Computed distance to the site's neighbours, gap between filled and empty levels and substitution energy of point defects in crystals that contain strontium

The table lists 11 point defects in crystals that contain strontium with their distance to the site's neighbours, gap between filled and empty levels and substitution energy. All values were calculated with r2SCAN+rVV10 in the unnamed code.

\begin{tabular}{lrrrrr}
\hline
crystal & crystal structure & defect & mean distance to neighbours (Å) & gap between filled and empty levels (eV) & substitution energy (eV) \\
\hline
SrTiO3 & I4/mcm & Ta-doped, cell of 40 atoms & 2.6332 & 0.00 & 6.294 \\
SrCuAs & P6\_3/mmc & Zn-doped, cell of 24 atoms & 2.4638 & 0.00 & 0.485 \\
SrYCuSe3 & Cmcm & Pb-doped, cell of 36 atoms & 2.8940 & 0.00 & 3.126 \\
BaSr2Ti3O9 & P-3m1 & Sc-doped, cell of 30 atoms & 2.0608 & 0.00 & 1.732 \\
SrSc2O4 & Cmcm & Pb-doped, cell of 42 atoms & 2.3240 & 0.26 & 7.941 \\
Sr2SnO4 & Cmce & Bi-doped, cell of 28 atoms & 2.1882 & 0.30 & 3.568 \\
SrHBr & P4/nmm & Te-doped, cell of 48 atoms & 3.2538 & 0.70 & 3.314 \\
SrAgBiSe3 & P2\_1/m & Sb-doped, cell of 24 atoms & 2.9029 & 1.12 & 0.529 \\
Sr3Ti2O7 & I4/mmm & Se-doped, cell of 48 atoms & 2.4000 & 1.68 & 5.657 \\
SrLu2O4 & Cmcm & Ca-doped, cell of 28 atoms & 2.4835 & 3.39 & -0.123 \\
Sr2NbAlO6 & Fm-3m & Ga-doped, cell of 40 atoms & 1.9478 & 3.57 & 3.280 \\
\hline
\end{tabular}

For these crystals, the distance to the site's neighbours and the substitution energy appear to be unrelated. The substitution energy spans a range from −0.123 eV for Ca-doped SrLu2O4 to 7.941 eV for Pb-doped SrSc2O4.

The defect energies are for neutral defects. Atoms are taken to be exchanged with the pure elements.